The table gives calculated formation energy and mean nearest-neighbour distance for 13 crystals of space group Amm2 that contain tin. The calculations were done in UPET at the PET-OMAD-S level. The mean atomic mass column is simply worked out from each formula.

<table>
<tr><th>crystal</th><th>mean atomic mass (u)</th><th>formation energy (eV/atom)</th><th>mean nearest-neighbour distance (Å)</th></tr>
<tr><td>Cs2SnPbBr5Cl</td><td>102.67</td><td>−1.388</td><td>3.0393</td></tr>
<tr><td>Y2GaSn2As</td><td>93.31</td><td>−0.689</td><td>2.9280</td></tr>
<tr><td>Y2GaSn2Sb</td><td>101.12</td><td>−0.634</td><td>2.9892</td></tr>
<tr><td>Y2GaSn2Bi</td><td>115.66</td><td>−0.576</td><td>3.0093</td></tr>
<tr><td>Zn3AlPt3Sn</td><td>115.88</td><td>−0.414</td><td>2.5889</td></tr>
<tr><td>Ba2Ge5Sn</td><td>94.56</td><td>−0.411</td><td>2.8503</td></tr>
<tr><td>CdCu2SnTeSe3</td><td>90.34</td><td>−0.281</td><td>2.4707</td></tr>
<tr><td>In2AgAuSn</td><td>130.64</td><td>−0.018</td><td>2.9730</td></tr>
<tr><td>InAgSn</td><td>113.80</td><td>−0.006</td><td>2.9755</td></tr>
<tr><td>Ag7Au2Sn3</td><td>125.43</td><td>0.063</td><td>2.8724</td></tr>
<tr><td>GeSn</td><td>95.67</td><td>0.114</td><td>2.7506</td></tr>
<tr><td>Si5Sn3</td><td>62.07</td><td>0.137</td><td>2.4650</td></tr>
<tr><td>GeSn4C3</td><td>72.94</td><td>0.770</td><td>2.2476</td></tr>
</table>

Most of the time, the crystals whose formation energy is higher are the ones whose mean nearest-neighbour distance is smaller. This does not hold for InAgSn and Zn3AlPt3Sn, though: the formation energy of InAgSn is higher (−0.006 eV/atom compared with −0.414 eV/atom), yet its mean nearest-neighbour distance is larger than that of Zn3AlPt3Sn (2.9755 Å compared with 2.5889 Å). The formation energy rises steadily along Y2GaSn2As −0.689 eV/atom, Y2GaSn2Sb −0.634 eV/atom, Y2GaSn2Bi −0.576 eV/atom, where one element moves down its group of the periodic table. Looking at the formation energy, the two ends are GeSn4C3 (0.770 eV/atom) and Cs2SnPbBr5Cl (−1.388 eV/atom). The 3 crystals that contain germanium have a mean formation energy of 0.158 eV/atom, compared with −0.381 eV/atom for the others.